VASP was used with r2SCAN for all entries. The table holds work function and density of states near the Fermi level. It covers 8 films with (110) faces. These calculations used fixed structures. They had been relaxed earlier with PBEsol.

```
crystal,crystal structure,film,work function (eV),DOS within 0.2 eV of the Fermi level (states/eV per atom)
HfC(110),rock salt,9.8 Å,3.52,0.28
YSb(110),rock salt,10.8 Å,4.06,0.29
AlCu2Ag2(110),I4mm,8.4 Å,4.58,0.36
NaBi(110),–,"14 Å, Na at the surface",3.02,0.43
TiNbGe4(110),F222,6.5 Å,4.51,0.46
W(110),bcc,6.7 Å,4.92,0.78
IrRu(110),P4/mmm,7.6 Å,5.29,1.08
NiCu(110),P4/mmm,14.0 Å,4.87,1.29
```

Among these crystals, NiCu(110) has the highest density of states near the Fermi level. HfC(110) has the lowest one. The work function tends to follow the density of states near the Fermi level. Crystals whose density of states near the Fermi level is higher mostly have a work function that is larger. Not every pair fits. NaBi(110) has the higher density of states near the Fermi level, 0.43 states/eV per atom compared with 0.29 states/eV per atom for YSb(110). Its work function, 3.02 eV, is smaller than the 4.06 eV of YSb(110).